# Calculated band gap, mean nearest-neighbour distance and surface energy of films that contain calcium

For 10 films that contain calcium we compute the band gap, mean nearest-neighbour distance and surface energy with PBEsol in Quantum ESPRESSO. The table gives the values.

| crystal | crystal structure | film | band gap (eV) | mean nearest-neighbour distance (Å) | surface energy (J/m²) |
|---|---|---|---|---|---|
| CaPd2Si2(100) | I4/mmm | 4.2 Å | 0.00 | 2.49 | 1.327 |
| SrCa3O4(010) | C2/m | 3.4 Å | 2.29 | 2.16 | 1.127 |
| CaIn2P2(11-20) | P6_3/mmc | 6.0 Å | 0.00 | 2.56 | 0.935 |
| CaC2(010) | C2/c | 8.2 Å | 1.90 | 1.67 | 0.923 |
| Ca2Au2Pb(100) | P4/mbm | 7.9 Å | 0.00 | 2.94 | 0.899 |
| CaSi2(11-20) | R-3m | 5.8 Å | 0.00 | 2.55 | 0.895 |
| CaMgSi(001) | Pnma | 4.1 Å | 0.46 | 2.71 | 0.833 |
| CaAlAs(11-20) | P3m1 | 4.0 Å | 0.63 | 2.60 | 0.783 |
| CaTe(110) | rock salt | 4.5 Å | 2.24 | 2.99 | 0.566 |
| CaCl2(110) | fluorite | 4.7 Å | 4.77 | 2.66 | 0.209 |

- CaPd2Si2(100) has the highest surface energy in the table (1.327 J/m²), and CaCl2(110) has the lowest surface energy (0.209 J/m²).
- Sorting by surface energy, we find that the mean nearest-neighbour distance mostly falls as the surface energy rises.
- A comparison of Ca2Au2Pb(100) and CaAlAs(11-20) runs against this tendency. Ca2Au2Pb(100) has the higher surface energy of the two (0.899 J/m² against 0.783 J/m²), while its mean nearest-neighbour distance (2.94 Å) is larger than that of CaAlAs(11-20) (2.60 Å).
- CaPd2Si2(100) and CaC2(010) also depart from the tendency. CaPd2Si2(100) has the higher surface energy of the two, at 1.327 J/m² against 0.923 J/m², yet its mean nearest-neighbour distance of 2.49 Å is larger than the 1.67 Å of CaC2(010).
- Close values of the surface energy (0.935 J/m² for CaIn2P2(11-20), 0.923 J/m² for CaC2(010)) do not bring close values of the mean nearest-neighbour distance, which are 2.56 Å and 1.67 Å.